**Calculated maximum gap near the Fermi level, distance to the site's neighbours and substitution energy for point defects in crystals that contain magnesium**

The table below lists maximum gap near the Fermi level, distance to the site's neighbours and substitution energy for 9 point defects in crystals that contain magnesium. All values are calculated, using PBEsol in the unnamed plane-wave code.

| crystal | crystal structure | defect | max. gap near the Fermi level (eV) | mean distance to neighbours (Å) | substitution energy (eV) |
|---|---|---|---|---|---|
| Mg2ZnCdSe4 | I-42m | I-doped, cell of 32 atoms | 1.509 | 2.9169 | 1.404 |
| MgCd5S6 | P3m1 | Te-doped, cell of 36 atoms | 1.015 | 2.7550 | 0.793 |
| MgGeP2 | I-42d | As-doped, cell of 32 atoms | 1.268 | 2.5051 | 0.160 |
| MgGeAs2 | I-42d | Ta-doped, cell of 32 atoms | 0.612 | 2.4623 | 1.062 |
| MgO | rock salt | P-doped, cell of 32 atoms | 2.915 | 2.3373 | 9.479 |
| MgCu2SiSe4 | Pmn2_1 | S-doped, cell of 32 atoms | 0.913 | 2.2893 | -0.439 |
| MgZn2O3 | Cm | La-doped, cell of 36 atoms | 1.312 | 2.2600 | -0.118 |
| BaMgF4 | Cmc2_1 | Zn-doped, cell of 24 atoms | 5.949 | 2.0389 | 3.656 |
| MgO2 | Pa-3 | Se-doped, cell of 48 atoms | 2.995 | 1.8199 | 3.119 |

Zn-doped BaMgF4 has the largest maximum gap near the Fermi level, at 5.949 eV. Ta-doped MgGeAs2 has the smallest, at 0.612 eV. Crystals with a larger maximum gap near the Fermi level mostly have a higher substitution energy as well. It's a tendency, not a rule. La-doped MgZn2O3 and Ta-doped MgGeAs2 go against this. La-doped MgZn2O3 has the larger maximum gap near the Fermi level of the two (1.312 eV against 0.612 eV), but its substitution energy is lower: -0.118 eV against 1.062 eV.

These are neutral defects. Their energies count atoms as exchanged with the pure elements.